For this part of the report we calculated the defect formation energy and density of states near the Fermi level of 6 point defects in crystals that contain magnesium using PBE in GPAW, and the results are collected in the table.

```
crystal     crystal structure                                                                       defect  defect formation energy (eV)  DOS within 0.4 eV of the Fermi level (states/eV per atom)
LiMg                     Amm2  H interstitial, −1.5% biaxial strain in the (10-10) plane, cell of 33 atoms                          -0.3                                                      0.424
MgAl2                  I4/mmm                                          Al-on-Mg antisite, cell of 27 atoms                           0.0                                                      0.415
MgSnBi2                   R3m                                            Cu interstitial, cell of 29 atoms                           0.3                                                      0.237
Li2Mg4NiPt               R-3m                                                 Li vacancy, cell of 31 atoms                           0.5                                                      0.418
Mg5In                   P-62m                         Mg vacancy (next to 3 In and 9 Mg), cell of 35 atoms                           0.5                                                      0.379
Li3Mg2                   C2/m                        Li vacancy (next to 10 Li and 4 Mg), cell of 34 atoms                           0.7                                                      0.454
```

Knowing the defect formation energy of a crystal in this table does not tell us much about its density of states near the Fermi level.

The defect energies are for neutral defects, where atoms are exchanged with the pure elements.